# Crystals of four elements: minimum direct gap and mean nearest-neighbour distance

Values of minimum direct gap and mean nearest-neighbour distance for 16 crystals of four elements are given below. They were computed with VASP using OFR2.

```
crystal      structure  minimum direct gap (eV)  mean nearest-neighbour distance (Å)
InCdPS             R3m                     0.84                                2.525
Sr2NbAlO6        Fm-3m                     3.09                                2.083
AlGaAg2S4          I-4                     1.61                                2.329
Mg2Zn2CdS5       I-4m2                     2.26                                2.383
Ti4PdPt3Ge4      P-43m                     1.01                                2.556
AlCdPS             R3m                     2.00                                2.363
MgPb2SeS2        P-3m1                     0.98                                2.830
LuYAl2O6        P4/mmm                     3.31                                1.984
LaLuAl2O6       P4/mmm                     3.51                                2.007
HfZn2SiO6           R3                     3.55                                1.861
HgPb2SeS2        P-3m1                     0.77                                2.884
Mg2Zn2CdTe5      I-4m2                     1.67                                2.695
Na2AlGaS4          I-4                     3.33                                2.379
NaMg4As2P       P4/mmm                     1.20                                2.721
InCd2AgSe4       I-42m                     0.37                                2.610
Cu2HgSiS4        I-42m                     0.51                                2.236
```

The data show a general tendency for minimum direct gap to fall as mean nearest-neighbour distance rises. Mg2Zn2CdTe5 departs from the tendency relative to Cu2HgSiS4: mean nearest-neighbour distance 2.695 Å against 2.236 Å, minimum direct gap 1.67 eV against 0.51 eV. Its minimum direct gap is thus larger although its mean nearest-neighbour distance is larger.

Among the crystals listed, mean nearest-neighbour distance is largest for HgPb2SeS2 and smallest for HfZn2SiO6, with 2.884 Å and 1.861 Å respectively. Similar mean nearest-neighbour distance does not imply similar minimum direct gap: AlCdPS has 2.363 Å and 2.00 eV, Na2AlGaS4 has 2.379 Å and 3.33 eV.